For 13 crystals of space group P2/m that contain sulfur, the lattice parameter b, density, density of states near the Fermi level and volume per atom below were computed with LDA using SIESTA.

```
crystal    b (Å)  density (g/cm³)  DOS within 0.2 eV of the Fermi level (states/eV per atom)  volume per atom (Å³)
PdPtS4     3.548              7.4                                                      0.246                 16.15
WMoS4      3.114              6.8                                                      0.311                 16.60
VPtS4      3.375              6.2                                                      0.433                 16.76
PtMoS4     3.354              6.7                                                      0.548                 17.26
TiMoS4     3.213              4.3                                                      0.526                 17.39
PtWS4      3.363              8.0                                                      0.469                 17.54
NbMoS4     3.204              5.0                                                      0.489                 17.59
NbPtS4     3.468              6.3                                                      0.608                 18.25
TiSnS4     3.502              4.1                                                      0.201                 19.74
TaSnS4     3.488              5.8                                                      0.395                 20.48
TiSnSe2S2  3.552              5.0                                                      0.281                 21.40
NbSnSe2S2  3.590              5.4                                                      0.461                 22.16
PtSnTe2S2  3.915              7.4                                                      0.300                 23.62
```

In most pairs of crystals, the one with the larger volume per atom also has the larger lattice parameter b. Compare NbMoS4 and PdPtS4: the volume per atom is 17.59 Å³ against 16.15 Å³, so larger for NbMoS4, but the lattice parameter b of NbMoS4, 3.204 Å, is smaller than the 3.548 Å of PdPtS4.